## Calculated band gap and maximum zone-centre phonon frequency without LO shift of crystals that contain strontium

For 8 crystals that contain strontium, the band gap and maximum zone-centre phonon frequency without LO shift were calculated in the unnamed code at the r2SCAN level and are listed below.

| crystal | band gap (eV) | max. phonon at Γ, no LO shift (cm⁻¹) |
|---|---|---|
| SrAu5 (P6/mmm) | 0.0 | 174 |
| SrAg2S2 (I4_1/amd) | 2.5 | 339 |
| SrGe2PbO6 (P4/mmm) | 0.6 | 693 |
| Sr3Si2P4 (C2/c) | 1.2 | 498 |
| Sr2CaGa3Ge3H3 (R3) | 0.8 | 1221 |
| SrCd4 (I4/mmm) | 0.0 | 145 |
| SrRu2O6 (P-31m) | 0.0 | 668 |
| SrCdSnH2 (P3m1) | 0.0 | 1388 |

Maximum zone-centre phonon frequency without LO shift ranges from 145 cm⁻¹ for SrCd4 up to 1388 cm⁻¹ for SrCdSnH2. There is no evident trend linking band gap to maximum zone-centre phonon frequency without LO shift in the data below.